For this exercise we calculated the work function and density of states near the Fermi level of 9 films that contain silicon with WC, using GPAW 26.7.0, and collected the results in the table. The structures used here were not relaxed with the same method: they had been relaxed with PBE beforehand.

```
crystal,crystal structure,film,work function (eV),DOS within 0.2 eV of the Fermi level (states/eV per atom)
NiSi(001),P2_13,9.0 Å,4.78,0.354
WSi2(101),I4/mmm,14.9 Å,5.08,0.380
WMoSi4(100),C2/m,7.9 Å,4.49,0.564
MoSi2(001),I4/mmm,11.8 Å,4.49,0.369
TiNiSi2(100),Pmn2_1,7.6 Å,4.35,0.474
Co2IrRuSi4(001),–,"9 Å, Ru at the surface",4.60,0.505
Ti2SiGe(100),C2/m,6.6 Å,3.66,0.672
ZrSi(010),Cmcm,10.0 Å,3.27,0.806
HfSiTe(100),P4/nmm,3.7 Å,4.47,0.847
```

Compare the work function with the density of states near the Fermi level: where the first is larger, the second is usually lower. WMoSi4(100) and TiNiSi2(100) go against this. The work function is larger for WMoSi4(100) (4.49 eV) than for TiNiSi2(100) (4.35 eV), whereas the density of states near the Fermi level of WMoSi4(100), 0.564 states/eV per atom, is higher than that of TiNiSi2(100), 0.474 states/eV per atom. HfSiTe(100) and Ti2SiGe(100) likewise do not follow the pattern, because HfSiTe(100) combines the larger work function (4.47 eV versus 3.66 eV) with a density of states near the Fermi level that is higher (0.847 states/eV per atom versus 0.672 states/eV per atom). WMoSi4(100) (4.49 eV) and HfSiTe(100) (4.47 eV) are close in work function, yet they stand well apart in density of states near the Fermi level, at 0.564 states/eV per atom and 0.847 states/eV per atom. The density of states near the Fermi level ranges from 0.354 states/eV per atom for NiSi(001) to 0.847 states/eV per atom for HfSiTe(100).